## Calculated net spin moment per atom, volume per atom and density of crystals of space group I4mm

The table lists the net spin moment per atom, volume per atom and density of 9 crystals of space group I4mm, calculated with PBE in VASP. The column of mean atomic mass is derived from the formula alone.

```
crystal     net moment per atom (μB)  volume per atom (Å³)  mean atomic mass (u)  density (g/cm³)
Fe2Co2Pt3                       1.46                 13.36                   116           14.465
GdCo2SiGe                       1.42                 15.48                    75            8.065
EuAl3Ga                         1.39                 20.63                    61            4.872
Fe4Te3S                         0.91                 22.19                    80            5.970
TmFe2SiGe                       0.60                 15.53                    76            8.152
CoNiRu                          0.50                 11.87                    73           10.201
La3PrCl4O4                      0.17                 19.64                    64            5.380
HfMoPb3O7                       0.14                 14.83                    84            9.403
CeIrSi3                         0.09                 17.63                    83            7.847
```

A higher density mostly goes with a smaller volume per atom. Compared with CoNiRu, Fe2Co2Pt3 has a higher density, 14.465 g/cm³ against 10.201 g/cm³, and nevertheless a larger volume per atom, 13.36 Å³ against 11.87 Å³. The higher density of Fe2Co2Pt3 relative to CoNiRu arises from its heavier atoms, with a mean atomic mass of 116 u compared with 73 u. This outweighs its larger volume per atom. The mean volume per atom is 13.57 Å³ among the 3 crystals that contain cobalt and 18.41 Å³ among the others. At the extremes of volume per atom lie Fe4Te3S, with 22.19 Å³, and CoNiRu, with 11.87 Å³.